The mean nearest-neighbour distance and density of 10 crystals that contain titanium are shown below. They were computed with SevenNet 0.13.0 at the SevenNet-l3i5 level.

```json
[
  {"crystal": "BaSrTiSnO6 (Pmm2)", "mean nearest-neighbour distance (Å)": 2.134, "density (g/cm³)": 5.94},
  {"crystal": "Ba2SrTi3O9 (P4/mmm)", "mean nearest-neighbour distance (Å)": 2.156, "density (g/cm³)": 5.60},
  {"crystal": "La2TiNiO6 (Fm-3m)", "mean nearest-neighbour distance (Å)": 2.106, "density (g/cm³)": 6.56},
  {"crystal": "Hf2TiVO8 (P2/m)", "mean nearest-neighbour distance (Å)": 1.992, "density (g/cm³)": 6.96},
  {"crystal": "Zr2HfTiO8 (C2/m)", "mean nearest-neighbour distance (Å)": 2.036, "density (g/cm³)": 5.94},
  {"crystal": "Ti2Si3Ge (C2)", "mean nearest-neighbour distance (Å)": 2.562, "density (g/cm³)": 4.80},
  {"crystal": "TiNi4SiO8 (F-43m)", "mean nearest-neighbour distance (Å)": 1.844, "density (g/cm³)": 5.14},
  {"crystal": "BaSr2Ti3O9 (P4/mmm)", "mean nearest-neighbour distance (Å)": 2.140, "density (g/cm³)": 5.29},
  {"crystal": "ZrTiS4 (P2_12_12)", "mean nearest-neighbour distance (Å)": 2.425, "density (g/cm³)": 3.53},
  {"crystal": "TiAl (CsCl type)", "mean nearest-neighbour distance (Å)": 2.758, "density (g/cm³)": 3.85}
]
```

Crystals with a larger mean nearest-neighbour distance mostly have a lower density. BaSrTiSnO6 and TiNi4SiO8 are an exception. BaSrTiSnO6 has the larger mean nearest-neighbour distance (2.134 Å against 1.844 Å). Yet its density is higher, at 5.94 g/cm³ against 5.14 g/cm³. Among these crystals, the mean nearest-neighbour distance is largest for TiAl and smallest for TiNi4SiO8. The values are 2.758 Å and 1.844 Å.